The table below lists the volume per atom, minimum direct gap and formation energy of 7 crystals of four elements, all calculated with r2SCAN in VASP. Calculations of this kind do not show whether all of these crystals can actually be made, and some of them exist only on paper.

| crystal | volume per atom (Å³) | minimum direct gap (eV) | formation energy (eV/atom) |
|---|---|---|---|
| Si2GePbO8 (P3) | 18.157 | 2.50 | −2.0601 |
| Sc2PbB2O7 (R32) | 16.833 | 4.69 | −2.8082 |
| Al3B2As3P2 (R3m) | 18.241 | 0.79 | −0.2642 |
| Zn2CdHg3Te6 (P3m1) | 33.164 | 0.23 | −0.3500 |
| Al2CuAuS4 (I-4) | 19.502 | 1.72 | −0.8519 |
| GaSiCN (P3m1) | 10.782 | 3.32 | −0.5579 |
| Ca2TaAlO6 (P4/mmm) | 11.574 | 2.66 | −3.3098 |

- The minimum direct gap is largest for Sc2PbB2O7, at 4.69 eV, and smallest for Zn2CdHg3Te6, at 0.23 eV.
- On the whole, crystals with a larger volume per atom have a smaller minimum direct gap, although the pattern is not perfect.
- Sc2PbB2O7 goes against this. Its volume per atom is larger than that of GaSiCN (16.833 Å³ against 10.782 Å³), yet its minimum direct gap is larger (4.69 eV against 3.32 eV).